Below are 12 films with (010) faces that contain sulfur with their ionisation energy, band gap and electron affinity. All values come from HSE06@PBE calculations run in GPAW. Before these calculations, all structures had been relaxed with PBE.

| crystal | crystal structure | film | ionisation energy (eV) | band gap (eV) | electron affinity (eV) |
|---|---|---|---|---|---|
| SnPb2S3(010) | P2_1/m | 4.2 Å | 5.3 | 2.24 | 3.039 |
| NaBiS2(010) | Fdd2 | 8.8 Å | 5.4 | 1.71 | 3.661 |
| Au2S3(010) | Fdd2 | 7.2 Å | 5.7 | 1.03 | 4.702 |
| Zn2Cd2Hg2Te3S3(010) | – | 9 Å, S at the surface | 5.9 | 1.24 | 4.660 |
| Cd3TeSeS(010) | Imm2 | 8.8 Å | 5.9 | 1.85 | 4.067 |
| ZnCd2SeS2(010) | Imm2 | 6.2 Å | 6.3 | 2.39 | 3.911 |
| HfPbS3(010) | Pnma | 5.7 Å | 6.4 | 2.73 | 3.656 |
| Zn3TeSeS(010) | Cm | 4.1 Å | 6.5 | 3.48 | 2.969 |
| Zn4TeSeS2(010) | Cm | 4.0 Å | 6.5 | 3.55 | 2.994 |
| Zn4SeS3(010) | Cm | 9.8 Å | 6.7 | 3.22 | 3.513 |
| Ga2S3(010) | Cc | 13.1 Å | 6.9 | 2.73 | 4.130 |
| GaInS3(010) | Cm | 7.7 Å | 7.1 | 2.94 | 4.133 |

The band gap mostly follows the ionisation energy. A crystal whose ionisation energy is higher usually also has a larger band gap. An exception appears with Zn2Cd2Hg2Te3S3(010), whose ionisation energy of 5.9 eV exceeds that of SnPb2S3(010) (5.3 eV). Its band gap, 1.24 eV, is nevertheless smaller than that of SnPb2S3(010), 2.24 eV.

At the two ends of the band gap range are Zn4TeSeS2(010), with 3.55 eV, and Au2S3(010), with 1.03 eV. Averaged over the 5 crystals that contain selenium, the band gap is 2.90 eV. For the rest it is 2.09 eV.